**The minimum direct gap and electron affinity of films with (11-20) faces**

Here we look at 10 films with (11-20) faces. For each one, the table gives the minimum direct gap and electron affinity as calculated with HSE06 using VASP 6.6.1. These calculations start from structures that had already been relaxed with PBEsol.

```
crystal           crystal structure             film  minimum direct gap (eV)  electron affinity (eV)
SiSnC(11-20)                   P3m1            3.6 Å                      1.9                     3.8
In3As2P(11-20)                 P3m1            8.5 Å                      1.7                     3.7
Al2CS(11-20)                    R3m            6.9 Å                      2.0                     3.4
AgBiS2(11-20)                  R-3m            8.3 Å                      2.5                     3.2
Tl2BrCl(11-20)                 R-3m            6.8 Å                      2.7                     3.1
KSn2AsBr2(11-20)              P-6m2            4.2 Å                      2.0                     3.0
Mg4TeSeS2(11-20)               P3m1            8.4 Å                      3.4                     3.0
Pb2SeS(11-20)                  R-3m            4.3 Å                      2.5                     2.9
Si5Sn(11-20)                   P3m1  4.0 Å, H-capped                      2.8                     2.7
KLuF4(11-20)                   R-3m            3.9 Å                      8.4                     1.2
```

One trend stands out: when the minimum direct gap is larger, the electron affinity is in most cases smaller. Exceptions do occur, such as AgBiS2(11-20) compared with KSn2AsBr2(11-20). With 2.5 eV against 2.0 eV, AgBiS2(11-20) has the larger minimum direct gap, but its electron affinity (3.2 eV) is larger than that of KSn2AsBr2(11-20) (3.0 eV).